The following values of effective electron mass and band gap were calculated for 8 crystals of three elements with PBEsol+U, using SIESTA. The calculations used structures previously relaxed with PBE.

| crystal | structure | electron mass (mₑ) | band gap (eV) |
|---|---|---|---|
| BiFeO3 | R3c | 3.275 | 2.135 |
| TiSiO4 | P-3m1 | 1.338 | 3.513 |
| Ti2N2O | Cmc2_1 | 0.903 | 2.120 |
| NaCuO | I4/mmm | 0.621 | 1.538 |
| SiGeO4 | P-3m1 | 0.512 | 3.429 |
| SnSiO4 | P-3m1 | 0.419 | 1.401 |
| HfGe3O8 | P2/m | 0.236 | 1.016 |
| HfSn3O8 | P2/m | 0.214 | 1.057 |

The effective electron mass and the band gap generally rise together across the table. The tendency does not hold for Ti2N2O and SiGeO4. Although Ti2N2O has the larger effective electron mass, 0.903 mₑ compared with 0.512 mₑ, its band gap of 2.120 eV is smaller than the 3.429 eV of SiGeO4. Of the crystals listed, BiFeO3 has the largest effective electron mass (3.275 mₑ) and HfSn3O8 the smallest effective electron mass (0.214 mₑ).